## Computed lattice parameter a, Fermi velocity and density of states near the Fermi level of selected crystals of space group Pmm2 that contain molybdenum

This entry collects calculated values of the lattice parameter a, Fermi velocity and density of states near the Fermi level for 10 crystals of space group Pmm2 that contain molybdenum. All calculations were carried out in SIESTA at the PBE level.

```
crystal  a (Å)  mean Fermi velocity (×10⁵ m/s)  DOS within 0.2 eV of the Fermi level (states/eV per atom)
Re3Mo    2.784                            3.98                                                       1.07
IrMo3    2.732                            3.53                                                       1.07
AgIrWMo  2.781                            3.84                                                       0.71
CuIrWMo  2.742                            4.04                                                       0.68
CrMoN2   2.736                            3.44                                                       0.65
PtIrWMo  2.770                            5.04                                                       0.54
WMoN2    2.873                            5.34                                                       0.53
Mo2SiC   2.957                            3.88                                                       0.51
TiMoSi2  3.107                            5.09                                                       0.47
NbMoN2   2.865                            4.45                                                       0.40
```

Of all entries, the lattice parameter a is largest for TiMoSi2 and smallest for IrMo3, the values being 3.107 Å and 2.732 Å respectively. Taken as a whole, the data suggest that a larger lattice parameter a is usually accompanied by a lower density of states near the Fermi level.

An exception is Re3Mo compared with CrMoN2: its lattice parameter a is larger, 2.784 Å against 2.736 Å, yet its density of states near the Fermi level, 1.07 states/eV per atom, is higher than the 0.65 states/eV per atom of CrMoN2. Averaged over the 4 crystals that contain iridium, the lattice parameter a is 2.756 Å. For the others it is 2.887 Å.